**Table of Young's modulus, elastic constant C44 and bulk modulus: crystals that contain sodium**

Below are calculated values of the Young's modulus, elastic constant C44 and bulk modulus for 12 crystals that contain sodium. The method throughout was SevenNet-l3i5, run in SevenNet.

| crystal | structure | Young's modulus (GPa) | C44 (GPa) | bulk modulus (GPa) |
|---|---|---|---|---|
| NaLaTiO4 | I4mm | 147 | 55.85 | 135.2 |
| NaLaRu2O6 | P4/mmm | 125 | 30.68 | 168.6 |
| NaNb2CuO6 | R3 | 97 | 31.16 | 132.3 |
| NaLi4F5 | I4/mmm | 88 | 38.20 | 55.2 |
| NaAuO | P4/mmm | 68 | 16.12 | 52.9 |
| NaLiBi2O6 | R3 | 55 | 9.26 | 52.8 |
| NaCuF2 | P4/mmm | 39 | 18.24 | 62.9 |
| Na3AgO3 | P4_2/mnm | 31 | 13.48 | 39.0 |
| NaLi2Sb | Heusler | 27 | 10.37 | 28.7 |
| Na2OsSe4 | P-62m | 25 | 11.10 | 28.6 |
| NaLiS2 | P6_3/mmc | 13 | 7.81 | 21.7 |
| Na3NbS4 | P-43m | 6 | 0.47 | 6.4 |

There is a general tendency in the table for a higher bulk modulus to go with a higher Young's modulus, although it does not hold for every pair. NaCuF2 goes against this: its bulk modulus is higher than that of NaAuO (62.9 GPa against 52.9 GPa), yet its Young's modulus is lower (39 GPa against 68 GPa). The bulk modulus is highest for NaLaRu2O6 (168.6 GPa) and lowest for Na3NbS4 (6.4 GPa). Splitting the table, the 6 crystals that contain oxygen average 96.8 GPa in bulk modulus, and the rest average 33.9 GPa.